The values in the table are computed ones: the formation energy, volume per atom and shear modulus of 20 crystals of space group Cm, from r2SCAN+D3(BJ) runs in the unnamed plane-wave code.

```
crystal       formation energy (eV/atom)  volume per atom (Å³)  shear modulus (GPa)
Hg3BiSbS2Cl8                       -0.90                26.612                 11.3
Bi2Te2Se                           -0.30                33.467                 15.5
Bi2TeSe2                           -0.37                31.372                 16.1
Ga4Te2SeS                          -0.56                26.795                 16.5
Bi4TeSe5                           -0.39                30.367                 17.1
Ga4Te3S                            -0.48                28.235                 17.3
AsP3Te6                             0.14                26.969                 17.4
Ga4TeSe2S                          -0.62                25.257                 18.8
TiSn2TeSeS4                        -0.73                24.513                 18.9
As3PTe6                             0.06                27.895                 20.3
Ga4Se3S                            -0.72                23.784                 20.3
Ga2SeS                             -0.75                23.042                 20.8
Ga4SeS3                            -0.79                22.278                 21.8
Ti3TeS5                            -1.31                20.672                 23.6
Hf3Se5S                            -1.61                24.796                 24.7
In4AsP3                            -0.36                26.054                 33.0
Al4AsP3                            -0.69                20.841                 50.1
Ga4AsP3                            -0.50                20.558                 56.0
WMoO4                              -2.05                11.312                 64.3
Sc2AlInN4                          -1.40                10.819                144.3
```

There is a tendency in the table: a larger volume per atom mostly comes with a lower shear modulus. Compare Bi4TeSe5 with Hg3BiSbS2Cl8. Although Bi4TeSe5 has a larger volume per atom (30.367 Å³ versus 26.612 Å³), its shear modulus is higher (17.1 GPa versus 11.3 GPa). Likewise, In4AsP3 has a larger volume per atom than Ga4Se3S (26.054 Å³ and 23.784 Å³), whereas its shear modulus, 33.0 GPa, is higher than the 20.3 GPa of Ga4Se3S. The shear modulus neither rises nor falls all the way in the series Al4AsP3 50.1 GPa, Ga4AsP3 56.0 GPa, In4AsP3 33.0 GPa, although only one element changes, each time to the one below it in the same group.